## Table of band gap, formation energy and density for crystals that contain lead

We computed the band gap, formation energy and density of 11 crystals that contain lead with PBEsol in Quantum ESPRESSO. The values are listed below.

| crystal | structure | band gap (eV) | formation energy (eV/atom) | density (g/cm³) |
|---|---|---|---|---|
| Cs2Pb2I3Br2Cl | Fmmm | 1.25 | -1.312 | 4.8 |
| Si2Ge2PbC | P3m1 | 0.00 | 0.253 | 6.4 |
| NaPb | P4/mmm | 0.00 | -0.138 | 6.9 |
| Hg3PbTe4 | P-43m | 0.00 | -0.077 | 7.3 |
| ZrAl2PbO6 | P4/mmm | 1.85 | -2.598 | 7.3 |
| Pb3SeS2 | P-3m1 | 0.17 | -0.554 | 8.0 |
| BaPbO3 | Imma | 0.26 | -1.797 | 8.3 |
| SrHf2PbO6 | P4/mmm | 3.33 | -3.004 | 9.0 |
| Hg2PbTeSe2 | Immm | 0.00 | -0.188 | 9.4 |
| TiTaPb2O6 | I4/m | 0.00 | -2.285 | 9.8 |
| InCuPtPb | F-43m | 0.00 | 0.058 | 12.9 |

Looking down the table, one sees that the band gap mostly runs opposite to the formation energy: crystals with a higher formation energy usually have a smaller band gap. A comparison of Pb3SeS2 with TiTaPb2O6 runs against this tendency: Pb3SeS2 has a higher formation energy (-0.554 eV/atom against -2.285 eV/atom), and yet its band gap, 0.17 eV, is larger than the 0.00 eV of TiTaPb2O6. Of all entries, Si2Ge2PbC shows the highest formation energy, at 0.253 eV/atom, while SrHf2PbO6 shows the lowest formation energy, at -3.004 eV/atom. The 4 crystals that contain oxygen have a mean formation energy of -2.421 eV/atom, compared with -0.280 eV/atom for the remaining crystals.